# Formation energy, density and volume per atom for a set of crystals that contain hydrogen

For 7 crystals that contain hydrogen, formation energy, density and volume per atom were calculated with VASP at the PBEsol level, and the results are collected below.

```json
[
  {"crystal": "Li6H5F", "structure": "C2/m", "formation energy (eV/atom)": -0.86, "density (g/cm³)": 1.1, "volume per atom (Å³)": 7.95},
  {"crystal": "NbBiH2O6", "structure": "R-3", "formation energy (eV/atom)": -1.38, "density (g/cm³)": 7.0, "volume per atom (Å³)": 9.50},
  {"crystal": "GaInH6N2F6", "structure": "Cm", "formation energy (eV/atom)": -1.59, "density (g/cm³)": 3.5, "volume per atom (Å³)": 9.91},
  {"crystal": "KInH2O2", "structure": "Pm", "formation energy (eV/atom)": -1.12, "density (g/cm³)": 4.1, "volume per atom (Å³)": 12.54},
  {"crystal": "Ag2H2SO", "structure": "Pm", "formation energy (eV/atom)": -0.27, "density (g/cm³)": 5.3, "volume per atom (Å³)": 13.83},
  {"crystal": "EuH2", "structure": "rutile", "formation energy (eV/atom)": -0.42, "density (g/cm³)": 5.3, "volume per atom (Å³)": 16.09},
  {"crystal": "In2H2C", "structure": "I-4m2", "formation energy (eV/atom)": 0.71, "density (g/cm³)": 4.4, "volume per atom (Å³)": 18.20}
]
```

- For formation energy, the range runs from -1.59 eV/atom for GaInH6N2F6 up to 0.71 eV/atom for In2H2C.
- Crystals with a larger volume per atom mostly have a higher formation energy as well, though not in every case.
- For GaInH6N2F6 and Li6H5F, things go the other way: GaInH6N2F6 leads in volume per atom with 9.91 Å³ against 7.95 Å³, but its formation energy is lower, at -1.59 eV/atom compared with -0.86 eV/atom.

These calculations leave open whether all the crystals can be made, and some are known only on paper.